Listed below are the calculated shear modulus, Poisson's ratio and transverse speed of sound of 10 crystals of four elements. All values come from PBEsol calculations carried out in VASP.

| crystal | shear modulus (GPa) | Poisson's ratio | transverse speed of sound (km/s) |
|---|---|---|---|
| Ca2Mg3CdSb4 (Cm) | 26 | 0.25 | 2.43 |
| AlGaIn2O6 (Cm) | 58 | 0.30 | 3.09 |
| Al6Sb3As2P (P3m1) | 33 | 0.28 | 2.95 |
| NaLi2LaBi2 (P-3m1) | 30 | 0.19 | 2.13 |
| K4Ag2BiAs (Amm2) | 10 | 0.29 | 1.50 |
| Ba2ScNbO6 (Fm-3m) | 99 | 0.24 | 4.01 |
| Sc4AlInN6 (Cmmm) | 149 | 0.22 | 5.40 |
| TiNi4SiO8 (F-43m) | 69 | 0.35 | 3.58 |
| Al4As2PN (R3m) | 31 | 0.34 | 3.05 |
| Mg2ZnCdS4 (C2/m) | 44 | 0.28 | 3.26 |

On the whole, a higher shear modulus goes together with a higher transverse speed of sound in this table. One exception concerns AlGaIn2O6 and Mg2ZnCdS4. The shear modulus is higher for AlGaIn2O6 (58 GPa) than for Mg2ZnCdS4 (44 GPa), while the transverse speed of sound of AlGaIn2O6, at 3.09 km/s, is lower than that of Mg2ZnCdS4, at 3.26 km/s.